## Point defects in crystals that contain tellurium, calculated defect formation energy, outward shift of the neighbours and maximum shift of a host atom

Calculated values (PET-OMAD-S+D3(BJ), UPET) of the defect formation energy, outward shift of the neighbours and maximum shift of a host atom are tabulated for 9 point defects in crystals that contain tellurium.

| crystal | crystal structure | defect | defect formation energy (eV) | mean outward shift of neighbours (Å) | max. shift of a host atom (Å) |
|---|---|---|---|---|---|
| MgZnHgTe3 | P3m1 | Mg-on-Zn antisite, cell of 24 atoms | −0.95 | 0.098 | 0.19 |
| Cd2TeS | P-4m2 | S-on-Te antisite, cell of 32 atoms | −0.79 | −0.223 | 0.22 |
| MgCu2GeTe4 | I-4 | Cu vacancy (site 1 of 2), cell of 31 atoms | 0.13 | −0.186 | 0.20 |
| BiSb3Te5Se | – | Bi-on-Te antisite (site 3 of 5), sheet, cell of 20 atoms | 1.06 | −0.018 | 0.32 |
| Sb4Te5Se | P1 | Sb vacancy (site 3 of 4), cell of 29 atoms | 1.11 | −0.129 | 0.25 |
| Bi6TeSe5 | P3m1 | Se vacancy (site 5 of 5), cell of 35 atoms | 1.51 | −0.222 | 0.22 |
| Sb4Te3S3 | R3m | S vacancy (site 2 of 3), cell of 29 atoms | 1.69 | −0.138 | 0.20 |
| Al2TeSe | R3m | Te vacancy, cell of 27 atoms | 1.76 | −0.452 | 0.53 |
| HgZnTe2 | R3m | Te-on-Zn antisite, cell of 28 atoms | 2.19 | 0.225 | 0.43 |

Crystals with a larger maximum shift of a host atom mostly have a higher defect formation energy as well. An exception is the Bi-on-Te antisite in BiSb3Te5Se: its maximum shift of a host atom is larger than that of the S vacancy in Sb4Te3S3 (0.32 Å against 0.20 Å), yet its defect formation energy is lower (1.06 eV against 1.69 eV).

Defect energies are given for neutral defects, with atoms exchanged with the pure elements.